Computed volume per atom, band gap and formation energy of crystals that contain magnesium

Here you will find calculated values of the volume per atom, band gap and formation energy for 19 crystals that contain magnesium. The calculations were done with r2SCAN in VASP. The column with the mean atomic mass is derived from the formula of each crystal rather than calculated.

\begin{tabular}{lrrrrr}
\hline
crystal & structure & volume per atom (Å³) & band gap (eV) & formation energy (eV/atom) & mean atomic mass (u) \\
\hline
MgCdHgTe3 & C222 & 34.82 & 1.0 & -0.598 & 120 \\
MgSnSb2 & R3m & 34.79 & 0.0 & -0.161 & 97 \\
Mg2Hg2SeS3 & P3m1 & 25.23 & 0.9 & -0.871 & 78 \\
MgTe & rock salt & 26.26 & 1.0 & -0.983 & 76 \\
Mg2ZnCdSe4 & Cm & 25.90 & 2.0 & -1.126 & 68 \\
Mg3Sb2 & Pn-3m & 29.00 & 0.8 & -0.378 & 63 \\
Li3MgCd4 & P-4m2 & 18.89 & 0.0 & -0.251 & 62 \\
Mg4Te2SeS & P3m1 & 28.78 & 2.3 & -1.266 & 58 \\
Mg3ZnSe4 & P-43m & 25.31 & 2.8 & -1.303 & 57 \\
MgCu2Ge & Heusler & 13.99 & 0.0 & -0.005 & 56 \\
MgGeAsP & I2\_12\_12\_1 & 23.25 & 1.6 & -0.378 & 51 \\
MgZnIn4O8 & F-43m & 12.79 & 2.2 & -1.977 & 48 \\
MgCd2NiO4 & P3m1 & 13.87 & 0.0 & -1.474 & 46 \\
MgScGa & half-Heusler & 22.30 & 0.2 & -0.367 & 46 \\
Mg3Cd2O5 & Immm & 10.90 & 1.9 & -2.255 & 38 \\
Mg4Zn2CoNiF16 & P-1 & 11.08 & 2.0 & -3.153 & 27 \\
MgVO2 & C2/m & 9.56 & 1.6 & -2.642 & 27 \\
Mg3Al5 & P2/m & 18.02 & 0.0 & 0.030 & 26 \\
Mg4ScAlO7 & P6\_3/mmc & 11.24 & 4.2 & -3.203 & 22 \\
\hline
\end{tabular}

The formation energy hardly separates Mg4Zn2CoNiF16 (-3.153 eV/atom) from Mg4ScAlO7 (-3.203 eV/atom), whereas the band gap does: 2.0 eV for Mg4Zn2CoNiF16 and 4.2 eV for Mg4ScAlO7. As a general tendency, the band gap is smaller where the formation energy is higher. Not every pair follows the trend. MgGeAsP, whose formation energy is higher than that of MgCd2NiO4 (-0.378 eV/atom versus -1.474 eV/atom), has a band gap of 1.6 eV, which is larger than the 0.0 eV found for MgCd2NiO4. The 4 crystals that contain zinc have a mean band gap of 2.2 eV, and the others one of 1.0 eV.